For 14 crystals of three elements I have computed the maximum atomic spin moments with TASK, using VASP. The results are collected in the table below. I did not relax the structures with the method used for the properties but beforehand, with PBEsol. Unlike the other columns, the mean atomic mass requires no calculation of the kind described here, since it is fixed by the formula.

```
crystal   structure  max. spin moment of an atom (μB)  mean atomic mass (u)
Mn2AlCo       F-43m                               3.7                    49
Cd5CuO6        P31m                               0.7                    60
CsMnSb       P4/nmm                               4.3                   103
Fe6SiGe2      P-62m                               2.7                    56
GdInO3         P3m1                               6.7                    64
CsVCl3     P6_3/mmc                               2.7                    58
MnAlCo2     Heusler                               3.3                    50
CsFeSb       P4/nmm                               3.1                   104
GdNbO4         C2/c                               6.7                    52
CsVSb        P4/nmm                               2.3                   102
MnAlGe       P4/nmm                               3.2                    52
Cr2NiS4        C2/m                               3.1                    42
Al3Co4Ge       Pmmm                               0.5                    49
Fe6SiSn2      P-62m                               2.7                    67
```

I can see no clear relation between mean atomic mass and maximum atomic spin moment in this table. I have separated the 3 crystals that contain oxygen from the rest. Their mean maximum atomic spin moment is 4.7 μB, against 2.9 μB for the others.